## Crystals of three elements and their density, effective electron mass, minimum direct gap and mean nearest-neighbour distance

Below you'll find density, effective electron mass, minimum direct gap and mean nearest-neighbour distance for 9 crystals of three elements. These are calculated values. I used GPAW 26.7.0 with PBE.

| crystal | density (g/cm³) | electron mass (mₑ) | minimum direct gap (eV) | mean nearest-neighbour distance (Å) |
|---|---|---|---|---|
| ZnTl2Cl4 (P2_1) | 4.564 | 0.9 | 3.992 | 2.553 |
| Be4TeSe3 (P-43m) | 4.438 | 0.3 | 2.080 | 2.287 |
| AlGa5N6 (P3m1) | 5.335 | 0.2 | 1.859 | 1.967 |
| YCuS2 (I-42d) | 3.831 | 0.9 | 1.608 | 2.431 |
| CaPbSe2 (R-3m) | 5.914 | 0.2 | 1.369 | 3.026 |
| K2CuSb (Cmcm) | 3.290 | 0.4 | 1.289 | 3.057 |
| ZnGeP2 (Pna2_1) | 4.034 | 0.4 | 1.072 | 2.358 |
| GeSn2N4 (P2_1/m) | 5.565 | 0.1 | 0.369 | 1.942 |
| Cu7AuO4 (C2/m) | 6.951 | 1.4 | 0.341 | 1.889 |

There is no clear trend between density and effective electron mass in these crystals. GeSn2N4 has the smallest effective electron mass here, 0.1 mₑ. At the other end is Cu7AuO4, with 1.4 mₑ.